Table of density of states near the Fermi level and distance to the site's neighbours for point defects in crystals that contain silicon

All values in the table were calculated with PBE in the unnamed plane-wave code and give the density of states near the Fermi level and distance to the site's neighbours of 9 point defects in crystals that contain silicon.

| crystal | crystal structure | defect | DOS within 0.4 eV of the Fermi level (states/eV per atom) | mean distance to neighbours (Å) |
|---|---|---|---|---|
| TiVSiGe | Pmm2 | 12.5% In | 0.73 | 2.84 |
| K2SiPbTe4 | C2/m | 16.7% Al | 0.49 | 2.87 |
| Ti2CoNiSi8 | Cmmm | Zr-doped, cell of 24 atoms | 0.38 | 2.74 |
| NiPdSi2 | P2_1/m | Sb-doped, cell of 32 atoms | 0.34 | 2.58 |
| Ni3PtSi4 | Pm | 16.7% Pd | 0.31 | 2.62 |
| Si4Ge4PbC | Imm2 | 5% Sb | 0.20 | 2.59 |
| SiGe6C | P3m1 | P-doped, cell of 32 atoms | 0.15 | 2.40 |
| Si5C | C2/m | 10% B | 0.14 | 1.74 |
| SnGeSiC | R3m | N-doped, cell of 28 atoms | 0.13 | 1.83 |

The distance to the site's neighbours ranges from 1.74 Å for Si5C with 10% B to 2.87 Å for K2SiPbTe4 with 16.7% Al. Where the distance to the site's neighbours is larger, the density of states near the Fermi level is mostly higher as well. K2SiPbTe4 with 16.7% Al runs against this tendency: its distance to the site's neighbours is larger than that of TiVSiGe with 12.5% In (2.87 Å vs. 2.84 Å), but its density of states near the Fermi level is lower (0.49 states/eV per atom vs. 0.73 states/eV per atom). The 4 crystals that contain carbon have a mean distance to the site's neighbours of 2.14 Å, the others one of 2.73 Å.